Listed below are the density of states near the Fermi level and shear modulus of 7 crystals that contain hydrogen, each of them calculated at the PBEsol level with GPAW 26.7.0.

\begin{tabular}{lrrr}
\hline
crystal & structure & DOS within 0.2 eV of the Fermi level (states/eV per atom) & shear modulus (GPa) \\
\hline
Cs2CdPbH6 & Fm-3m & 0.11 & 20.42 \\
LiPbH3 & cubic perovskite & 0.15 & 22.71 \\
LaH2 & fluorite & 0.31 & 33.16 \\
HfH2 & I4/mmm & 0.17 & 34.42 \\
TiCrH & Amm2 & 0.77 & 74.14 \\
NbH2 & fluorite & 0.32 & 83.86 \\
VH2 & fluorite & 0.47 & 95.37 \\
\hline
\end{tabular}

The highest density of states near the Fermi level in the table is found for TiCrH, namely 0.77 states/eV per atom, and the lowest for Cs2CdPbH6, namely 0.11 states/eV per atom. Looking across the table, the shear modulus is mostly higher where the density of states near the Fermi level is higher, even if this does not hold for every pair of crystals. An exception can be seen in LaH2 compared with HfH2, since LaH2 has a higher density of states near the Fermi level (0.31 states/eV per atom as opposed to 0.17 states/eV per atom) but a lower shear modulus (33.16 GPa as opposed to 34.42 GPa).